Table of work function and mean nearest-neighbour distance for films that contain antimony

Each row of the table is one of 9 films that contain antimony. The columns give work function and mean nearest-neighbour distance, calculated with PBE and the program VASP.

```
crystal,crystal structure,film,work function (eV),mean nearest-neighbour distance (Å)
Na3Sb(10-10),P6_3/mmc,9.3 Å,3.134,2.985
CdNiSb4(001),P2_1/c,13.3 Å,4.117,2.667
TiCuSb(11-20),P6_3/mmc,9.0 Å,4.186,2.677
TiSb2(101),I4/mcm,11.0 Å,4.231,2.822
NiSb2(100),Pnnm,10.4 Å,4.396,2.502
NiSb(10-10),NiAs type,13.8 Å,4.525,2.568
MnPtSb(110),half-Heusler,11.0 Å,4.546,2.641
Au2Pd2Sn3Sb(10-10),–,"15 Å, Sb at the surface",4.595,2.755
Sb4Te3Se3(010),C2/m,6.2 Å,4.877,2.699
```

We look for a trend between the mean nearest-neighbour distance and the work function. This table shows none. For Sb4Te3Se3(010) the work function is 4.877 eV, the largest value in the table. For Na3Sb(10-10) it is 3.134 eV, the smallest value.